# Estimated Vickers hardness, volume per atom and transverse speed of sound of crystals of space group Cm

For 9 crystals of space group Cm, we calculated the estimated Vickers hardness, volume per atom and transverse speed of sound with PET-OMAD-S+D3(BJ) as implemented in UPET.

```
crystal	estimated Vickers hardness (GPa)	volume per atom (Å³)	transverse speed of sound (km/s)
AlGa5N6	15.57	11.0	4.23
Al4GaInN6	14.22	11.2	4.49
Al5GaAs2P4	5.88	20.6	3.48
Al5InP6	5.91	20.7	3.66
Ga6SbAsP4	6.41	21.1	2.96
Al6SbAsP4	5.79	21.5	3.51
Al3GaIn2As3P3	5.10	22.5	2.81
Ga5SbAs4	5.46	23.0	2.55
Al5In2As6P	4.94	23.2	2.75
```

- The volume per atom is largest for Al5In2As6P and smallest for AlGa5N6.
- Crystals with a larger volume per atom tend to have a lower estimated Vickers hardness.
- Ga6SbAsP4 and Al5GaAs2P4 run against this tendency. Ga6SbAsP4 has the larger volume per atom of the two (21.1 Å³ against 20.6 Å³), yet its estimated Vickers hardness is higher (6.41 GPa against 5.88 GPa).
- Averaged over the 6 crystals that contain arsenic, the volume per atom is 22.0 Å³, against 14.3 Å³ for the rest.